## Computed defect formation energy and outward shift of the neighbours of point defects in crystals that contain magnesium

Listed are 11 point defects in crystals that contain magnesium with their defect formation energy and outward shift of the neighbours, as calculated in MACE with MACE-MPA-0.

| crystal | crystal structure | defect | defect formation energy (eV) | mean outward shift of neighbours (Å) |
|---|---|---|---|---|
| Mg5ZnO6 | C2/m | Mg vacancy (site 1 of 3), cell of 23 atoms | 7.1 | 0.1 |
| MgZn3O4 | P3m1 | O vacancy (site 3 of 4), cell of 31 atoms | 5.9 | -0.1 |
| MgSiN2 | I-42d | Mg-on-Si antisite, cell of 32 atoms | 5.1 | 0.3 |
| MgZn2O3 | P3m1 | O vacancy (site 6 of 6), cell of 47 atoms | 4.9 | -0.2 |
| Mg2Sn3O8 | P6_3mc | O vacancy (next to 3 Sn), cell of 25 atoms | 4.3 | 0.0 |
| Mg2Zn3S5 | R3m | S vacancy (site 1 of 5), cell of 29 atoms | 3.9 | -0.2 |
| Mg4TeSe3 | Cm | Se-on-Mg antisite (site 2 of 4), cell of 32 atoms | 3.4 | 0.1 |
| Mg2SiGeN4 | Pc | N vacancy (site 4 of 4), cell of 31 atoms | 3.2 | -0.1 |
| MgZnO2 | Pmn2_1 | Zn-on-Mg antisite, cell of 32 atoms | 2.4 | 0.0 |
| MgPb3S4 | R-3m | S vacancy (next to 6 Pb), cell of 31 atoms | 1.9 | -0.1 |
| MgCu2 | cubic Laves | Cu-on-Mg antisite, cell of 24 atoms | 1.0 | 0.0 |

In defect formation energy, the table spanned 1.0 eV (the Cu-on-Mg antisite in MgCu2) to 7.1 eV (the Mg vacancy in Mg5ZnO6). The defect formation energy and the outward shift of the neighbours did not follow each other in any clear way here. Crystals that contain oxygen, 5 in all, averaged 4.9 eV in defect formation energy, against 3.1 eV for the remaining ones.

The defects are neutral, and their energies are for atoms exchanged with the pure elements.